For 10 point defects in crystals that contain gallium, the maximum shift of a host atom, gap between filled and empty levels and outward shift of the neighbours were calculated with PBE+D3(BJ), using GPAW, and the results are collected in the following table.

| crystal | crystal structure | defect | max. shift of a host atom (Å) | gap between filled and empty levels (eV) | mean outward shift of neighbours (Å) |
|---|---|---|---|---|---|
| GaIn3TeSe3 | P3m1 | In vacancy (site 2 of 3), cell of 31 atoms | 1.328 | 0.000 | -0.741 |
| Ga4TeSe3 | P3m1 | Ga vacancy (site 1 of 4), cell of 31 atoms | 1.246 | 0.000 | -0.506 |
| Ga4Te2SeS | P3m1 | Ga vacancy (site 1 of 4), cell of 31 atoms | 1.239 | 0.000 | -0.583 |
| Ga2SeS | P-3m1 | Ga vacancy (site 4 of 4), cell of 47 atoms | 1.188 | 0.000 | -0.649 |
| Ga3Se2S | Cm | Se vacancy (site 3 of 4), cell of 35 atoms | 0.365 | 0.436 | -0.292 |
| GaTe | C2/m | Ga-on-Te antisite (site 2 of 3), cell of 36 atoms | 0.284 | 0.000 | -0.068 |
| Ga4Se3S | P3m1 | Se vacancy (site 2 of 3), −2.4% biaxial strain in the (0001) plane, cell of 31 atoms | 0.263 | 0.542 | -0.253 |
| GaInS2 | R3m | Ga-on-In antisite, cell of 28 atoms | 0.153 | 0.973 | -0.148 |
| Ga2In2TeSe3 | P3m1 | Te-on-Se antisite (site 3 of 3), cell of 32 atoms | 0.077 | 0.097 | 0.077 |
| Ga4TeSe2S | P3m1 | Te-on-Se antisite (site 1 of 2), cell of 32 atoms | 0.056 | 0.460 | 0.054 |

Crystals with a larger maximum shift of a host atom are generally found to have a smaller gap between filled and empty levels, although the trend is not followed in every case. If the Se vacancy in Ga4Se3S is compared with the Te-on-Se antisite in Ga2In2TeSe3, the tendency is seen to be reversed. The maximum shift of a host atom of the Se vacancy in Ga4Se3S (0.263 Å) is larger than that of the Te-on-Se antisite in Ga2In2TeSe3 (0.077 Å), whereas its gap between filled and empty levels (0.542 eV) is larger than that of the Te-on-Se antisite in Ga2In2TeSe3 (0.097 eV).